## Calculated band gap, electron affinity and ionisation energy for films that contain magnesium

The table lists band gap, electron affinity and ionisation energy for 11 films that contain magnesium. All values were calculated with r2SCAN in VASP. The crystal structures come from an earlier relaxation with PBE.

| crystal | crystal structure | film | band gap (eV) | electron affinity (eV) | ionisation energy (eV) |
|---|---|---|---|---|---|
| Mg4ZnS5(100) | C2/m | 15.9 Å | 1.69 | 3.503 | 5.194 |
| Mg2Pb(111) | antifluorite | 15.9 Å | 0.30 | 3.038 | 3.333 |
| BaMgC2O6(11-20) | R-3m | 10.2 Å | 4.42 | 2.390 | 6.809 |
| Sr2MgWO6(100) | I4/m | 11.3 Å | 2.32 | 3.241 | 5.558 |
| CsMgCl3(11-20) | – | 7 Å, Cl at the surface | 5.63 | 1.486 | 7.112 |
| BaMg2P2(11-20) | P-3m1 | 13.2 Å | 1.74 | 2.474 | 4.211 |
| MgS(001) | rock salt | 15.7 Å | 3.42 | 2.339 | 5.762 |
| Mg2TeS(010) | Cm | 10.8 Å | 2.86 | 3.026 | 5.885 |
| Mg2AsI(11-20) | R3m | 11.2 Å | 1.65 | 3.485 | 5.138 |
| MgCdO2(110) | P4/mmm | 11.5 Å | 0.89 | 3.443 | 4.337 |
| MgZnO2(110) | P4/mmm | 8.6 Å | 1.75 | 3.014 | 4.767 |

There is a tendency here. Crystals with a larger band gap usually have a smaller electron affinity. Compare Mg4ZnS5(100) with Mg2Pb(111). Mg4ZnS5(100) has the larger band gap (1.69 eV against 0.30 eV), but its electron affinity is larger (3.503 eV against 3.038 eV). Electron affinity ranges from 1.486 eV for CsMgCl3(11-20) to 3.503 eV for Mg4ZnS5(100).